This table covers 14 crystals with the zinc-blende structure. Their bulk modulus and lattice parameter a were obtained from calculations with SevenNet-0 in SevenNet.

\begin{tabular}{lrr}
\hline
crystal & bulk modulus (GPa) & a (Å) \\
\hline
LiCl & 22 & 5.5276 \\
SiC & 206 & 4.3784 \\
HgSe & 42 & 6.2735 \\
ZnTe & 43 & 6.1843 \\
NbC & 208 & 4.8625 \\
SnC & 157 & 5.0857 \\
CdO & 88 & 5.1479 \\
CuSe & 72 & 5.5046 \\
AlP & 86 & 5.5038 \\
LaAs & 52 & 6.7835 \\
BN & 374 & 3.6195 \\
HfN & 183 & 4.9089 \\
GeC & 166 & 4.6010 \\
MgO & 111 & 4.6187 \\
\hline
\end{tabular}

Crystals with a higher bulk modulus generally have a smaller lattice parameter a. LaAs has a higher bulk modulus than LiCl (52 GPa against 22 GPa), yet its lattice parameter a is larger, at 6.7835 Å against 5.5276 Å. Another counterexample is NbC, whose bulk modulus is higher than that of GeC (208 GPa against 166 GPa), while its lattice parameter a, at 4.8625 Å, is larger than the 4.6010 Å of GeC.